# Data on effective electron mass and effective hole mass for crystals that contain nitrogen

The table lists the effective electron mass and effective hole mass of 8 crystals that contain nitrogen, calculated with LDA in GPAW 26.7.0. These calculations start from structures relaxed with PBE. The column of mean atomic mass is derived from the formula alone.

| crystal | structure | electron mass (mₑ) | mean atomic mass (u) | hole mass (mₑ) |
|---|---|---|---|---|
| Si3N4 | P31c | 0.71 | 20 | 1.393 |
| TiSiN2O | Cm | 1.74 | 24 | 1.341 |
| Si3Ge3N8 | Pm | 0.39 | 30 | 1.246 |
| Ga2InB3N6 | P3m1 | 0.50 | 31 | 1.012 |
| Sc2Ga3InN6 | Amm2 | 0.13 | 41 | 0.676 |
| Sc5Ga2N7 | C2/m | 0.33 | 33 | 0.417 |
| ScInN2 | R-3m | 0.70 | 47 | 0.411 |
| GaN | wurtzite | 0.16 | 42 | 0.381 |

The effective hole mass spans from 0.381 mₑ for GaN to 1.393 mₑ for Si3N4. Crystals with a higher mean atomic mass tend to have a smaller effective hole mass. Sc2Ga3InN6 departs from this trend: its mean atomic mass of 41 u exceeds the 33 u of Sc5Ga2N7, yet its effective hole mass of 0.676 mₑ is larger than the 0.417 mₑ of Sc5Ga2N7. The mean effective hole mass is 1.327 mₑ among the 3 crystals that contain silicon and 0.579 mₑ among the others.

These results say nothing about the synthesis of the crystals, and several of them exist only as computed structures.